## Table of effective electron mass, effective hole mass and minimum direct gap for crystals of space group P-3m1

Ran 9 crystals of space group P-3m1 in VASP with mBJ. The table lists the resulting effective electron mass, effective hole mass and minimum direct gap. Relaxation was done separately, with r2SCAN. Not computed: mean atomic mass. It is fixed by the formula.

| crystal | mean atomic mass (u) | electron mass (mₑ) | hole mass (mₑ) | minimum direct gap (eV) |
|---|---|---|---|---|
| Mg4ZnHgO6 | 38 | 0.873 | 1.8 | 1.996 |
| ScAu2BiO4 | 89 | 0.632 | 0.6 | 2.422 |
| BaSr2Ti3O9 | 40 | 0.782 | 1.4 | 2.966 |
| Sr3HfTi2O9 | 45 | 0.882 | 1.4 | 3.481 |
| Ca3HfTi2O9 | 36 | 0.862 | 1.5 | 3.592 |
| Mg4ZnCdO6 | 31 | 0.649 | 1.9 | 3.704 |
| BaSr2Zr3O9 | 49 | 0.599 | 1.5 | 4.441 |
| BaSr2Hf3O9 | 66 | 0.556 | 1.5 | 5.383 |
| LuYAl2O6 | 41 | 0.467 | 1.8 | 5.803 |

Trend: larger minimum direct gap, smaller effective electron mass. It holds for most rows, not all. Not all pairs follow. For Ca3HfTi2O9, minimum direct gap is 3.592 eV and effective electron mass is 0.862 mₑ. For ScAu2BiO4, minimum direct gap is 2.422 eV and effective electron mass is 0.632 mₑ. So the larger minimum direct gap comes with the larger effective electron mass here. Down the group, minimum direct gap goes up every step: BaSr2Ti3O9 2.966 eV, BaSr2Zr3O9 4.441 eV, BaSr2Hf3O9 5.383 eV. Minimum direct gap runs from 1.996 eV for Mg4ZnHgO6 up to 5.803 eV for LuYAl2O6.